**Computed values for films with (11-20) faces: mean nearest-neighbour distance and surface energy**

Below, the mean nearest-neighbour distance and surface energy of 9 films with (11-20) faces are shown. These values were obtained from EAM calculations in LAMMPS.

| crystal | crystal structure | film | mean nearest-neighbour distance (Å) | surface energy (J/m²) |
|---|---|---|---|---|
| Ag(11-20) | hcp | 8.8 Å | 2.83 | 0.761 |
| Al7Cu(11-20) | R-3m | 7.1 Å | 2.72 | 1.125 |
| AgAu(11-20) | R-3m | 4.3 Å | 2.71 | 1.163 |
| PdPt(11-20) | R-3m | 8.4 Å | 2.65 | 2.203 |
| AuPt(11-20) | WC type | 5.6 Å | 2.64 | 1.572 |
| Al3Ni(11-20) | R-3m | 7.1 Å | 2.55 | 1.294 |
| NiAg(11-20) | WC type | 6.8 Å | 2.54 | 1.199 |
| Al3Co(11-20) | R-3m | 4.2 Å | 2.53 | 1.998 |
| FeCo(11-20) | R-3m | 5.1 Å | 2.45 | 2.016 |

At the top of the range in surface energy stands PdPt(11-20), with 2.203 J/m². At the bottom stands Ag(11-20), with 0.761 J/m². A tendency is seen between mean nearest-neighbour distance and surface energy. Where the mean nearest-neighbour distance is larger, the surface energy is mostly lower. Against this tendency, the surface energy of PdPt(11-20) (2.203 J/m²) is higher than that of NiAg(11-20) (1.199 J/m²), although PdPt(11-20) has a larger mean nearest-neighbour distance (2.65 Å against 2.54 Å). For PdPt(11-20), the mean nearest-neighbour distance is 2.65 Å, and for AuPt(11-20), 2.64 Å. These are nearly the same. The surface energy values, 2.203 J/m² and 1.572 J/m², are not.